The table below lists elastic constant C11 and maximum zone-centre phonon frequency without LO shift for 7 crystals that contain sodium, all calculated with SevenNet-l3i5 in SevenNet.

```
crystal,structure,C11 (GPa),"max. phonon at Γ, no LO shift (cm⁻¹)"
BaNaZrTaO6,F-43m,333,844.5
NaTi2BiO6,P4/mmm,286,769.1
NaLaHf2O6,P4/mmm,317,759.4
Na3AgO3,P4_2/mnm,41,545.3
NaLi2F3,I4/mmm,98,462.8
Na2O,Pn-3m,22,421.8
NaLiS2,P6_3/mmc,34,373.0
```

For the elastic constant C11, the extremes are BaNaZrTaO6 (333 GPa) and Na2O (22 GPa). On the whole, the maximum zone-centre phonon frequency without LO shift follows the elastic constant C11: a crystal with a higher elastic constant C11 usually has a higher maximum zone-centre phonon frequency without LO shift. The tendency does not hold for NaLaHf2O6 compared with NaTi2BiO6. Although the elastic constant C11 of NaLaHf2O6 is higher, at 317 GPa against 286 GPa, its maximum zone-centre phonon frequency without LO shift of 759.4 cm⁻¹ is lower than the 769.1 cm⁻¹ of NaTi2BiO6.